For this table we calculated the Fermi velocity and density of states near the Fermi level of 6 crystals of space group R-3m that contain carbon, using PBE as implemented in VASP 6.6.1. Structure relaxation was done in an earlier step, using PBEsol. Keep in mind that the mean atomic mass comes from the chemical formula, not from the calculations.

```
crystal  mean atomic mass (u)  mean Fermi velocity (×10⁵ m/s)  DOS within 0.2 eV of the Fermi level (states/eV per atom)
Zr2CN                   52.12                            8.17                                                      0.250
Ti2CN                   30.44                            6.06                                                      0.327
ZrTiC2                  40.78                            5.53                                                      0.151
Ta2AlC                 100.22                            4.09                                                      0.648
Ti2SiC                  33.96                            4.08                                                      0.464
Ti2C                    35.91                            2.93                                                      0.616
```

On the whole, density of states near the Fermi level and Fermi velocity move in opposite directions here: a higher density of states near the Fermi level usually comes with a lower Fermi velocity. One exception is Zr2CN. Its density of states near the Fermi level is higher than that of ZrTiC2 (0.250 states/eV per atom against 0.151 states/eV per atom), yet its Fermi velocity is higher (8.17 ×10⁵ m/s against 5.53 ×10⁵ m/s). If you sort by Fermi velocity, Zr2CN comes out on top with 8.17 ×10⁵ m/s, while Ti2C sits at the bottom with 2.93 ×10⁵ m/s.